Crystals of space group Pmm2, computed mean nearest-neighbour distance and density

Calculations with PBE in SIESTA gave mean nearest-neighbour distance and density for 13 crystals of space group Pmm2. The results are listed below. The column for mean atomic mass is not a result of the calculations. It is taken from the formula.

```
crystal,mean atomic mass (u),mean nearest-neighbour distance (Å),density (g/cm³)
Au6GeSn,171.6,2.9536,14.91
HgPbTeSe,153.6,2.8201,6.68
Zn3Ag3Sn2,94.6,2.7934,8.14
CdHgTeSe,129.9,2.7303,6.64
Lu4PdGe8,106.7,2.7168,8.79
MgCdSeS,61.9,2.5523,3.83
TaNb2VAs2P2,78.7,2.5257,7.99
Al6Sb3AsP2,55.3,2.5138,3.53
PdIrSi2,88.7,2.4772,10.39
Ni2PtSi,85.1,2.4406,11.47
VWN2,65.7,2.1299,11.39
CrWN2,66.0,2.1139,11.70
KLaTi2O6,37.0,2.0731,5.00
```

Au6GeSn has the largest mean nearest-neighbour distance in the table, 2.9536 Å. The smallest mean nearest-neighbour distance belongs to KLaTi2O6, with 2.0731 Å. A larger mean nearest-neighbour distance mostly goes with a higher mean atomic mass. Compare MgCdSeS and Ni2PtSi. For MgCdSeS, the mean nearest-neighbour distance is 2.5523 Å, for Ni2PtSi it is 2.4406 Å. So the mean nearest-neighbour distance of MgCdSeS is larger. But the mean atomic mass of MgCdSeS, 61.9 u, is lower than that of Ni2PtSi, 85.1 u. Compare HgPbTeSe and Zn3Ag3Sn2. The mean nearest-neighbour distance is 2.8201 Å and 2.7934 Å, nearly equal. The mean atomic mass is 153.6 u and 94.6 u, clearly different. With PBE, calculated volumes usually exceed measured ones slightly. The densities come out slightly low. Some of these crystals exist only on paper. Calculations of this kind cannot tell which ones can be made.